## A table of band gap, density and mean nearest-neighbour distance for crystals that contain oxygen

The table lists the band gap, density and mean nearest-neighbour distance of 13 crystals that contain oxygen, all calculated with PBE in CP2K 2026.2.

<table>
<tr><th>crystal</th><th>band gap (eV)</th><th>density (g/cm³)</th><th>mean nearest-neighbour distance (Å)</th></tr>
<tr><td>NaSn2BiO6 (C2/m)</td><td>1.9</td><td>5.456</td><td>2.08</td></tr>
<tr><td>Zr2GeO6 (I4/mmm)</td><td>0.0</td><td>6.026</td><td>2.18</td></tr>
<tr><td>NbCuO3 (R3c)</td><td>0.9</td><td>5.911</td><td>1.94</td></tr>
<tr><td>NaTaSO2 (P4/mmm)</td><td>1.4</td><td>5.779</td><td>2.23</td></tr>
<tr><td>Mg3HgO4 (Cmmm)</td><td>0.5</td><td>6.180</td><td>2.18</td></tr>
<tr><td>WGeO4 (P2/c)</td><td>2.4</td><td>6.102</td><td>1.86</td></tr>
<tr><td>NbSnPb2O6 (P4/mmm)</td><td>0.0</td><td>8.350</td><td>2.21</td></tr>
<tr><td>Na8HfO6 (R-3)</td><td>2.5</td><td>3.830</td><td>2.25</td></tr>
<tr><td>TiBiO3 (R-3c)</td><td>0.0</td><td>8.095</td><td>2.12</td></tr>
<tr><td>Zr3SiO8 (Cmmm)</td><td>2.4</td><td>5.047</td><td>1.94</td></tr>
<tr><td>SrVO3 (cubic perovskite)</td><td>0.0</td><td>5.329</td><td>2.10</td></tr>
<tr><td>ZnAlInO4 (R3m)</td><td>1.7</td><td>5.494</td><td>1.97</td></tr>
<tr><td>Y2Ge2O7 (C2/m)</td><td>3.9</td><td>4.525</td><td>1.86</td></tr>
</table>

Zr2GeO6 and WGeO4 have nearly the same density, 6.026 g/cm³ and 6.102 g/cm³, but clearly different band gaps, 0.0 eV and 2.4 eV. The density and the band gap largely run against each other: a higher density usually comes with a smaller band gap. WGeO4 and SrVO3 provide a counterexample. The density of WGeO4 is higher (6.102 g/cm³ against 5.329 g/cm³), but the band gap of WGeO4 is larger (2.4 eV against 0.0 eV). With PBE, band gaps generally come out smaller than measured, so these values should be read with that in mind.